Films that contain zinc: calculated minimum direct gap and mean nearest-neighbour distance

We calculated minimum direct gap and mean nearest-neighbour distance for 15 films that contain zinc. The method was PBE, and the program was VASP.

\begin{tabular}{lrrrr}
\hline
crystal & crystal structure & film & minimum direct gap (eV) & mean nearest-neighbour distance (Å) \\
\hline
CaZn2Sb2(10-11) & P-3m1 & 10.4 Å & 0.72 & 2.76 \\
ZnCd2Te3(100) & I-4m2 & 6.9 Å & 1.46 & 2.74 \\
ZnCdTe2(11-20) & P3m1 & 6.7 Å & 1.87 & 2.68 \\
ZnTe(110) & zinc blende & 13.1 Å & 1.53 & 2.64 \\
ZnCdTeSe(11-20) & P3m1 & 4.3 Å & 2.36 & 2.52 \\
Zn4CdTeS4(010) & R3m & 4.0 Å & 2.50 & 2.33 \\
ZnS(10-10) & – & 10 Å, S at the surface & 2.24 & 2.30 \\
YZnAsO(100) & P4/nmm & 4.0 Å & 1.02 & 2.28 \\
Mg3Zn2O5(110) & I4/mmm & 4.3 Å & 2.38 & 2.12 \\
Mg2ZnO3(010) & C2/m & 13.6 Å & 1.59 & 2.08 \\
MgZnF4(100) & Cmmm & 10.1 Å & 4.28 & 2.00 \\
CaZnF4(001) & I4\_1/a & 5.6 Å & 5.07 & 2.00 \\
ZnO(110) & zinc blende & 8.2 Å & 1.23 & 1.95 \\
MgZn2O3(110) & – & 10 Å, Mg at the surface & 1.41 & 1.95 \\
ZnSiO3(100) & C2/m & 17.8 Å & 1.32 & 1.81 \\
\hline
\end{tabular}

The minimum direct gap ranges from 0.72 eV for CaZn2Sb2(10-11) to 5.07 eV for CaZnF4(001). Knowing the minimum direct gap of a crystal here says little about its mean nearest-neighbour distance.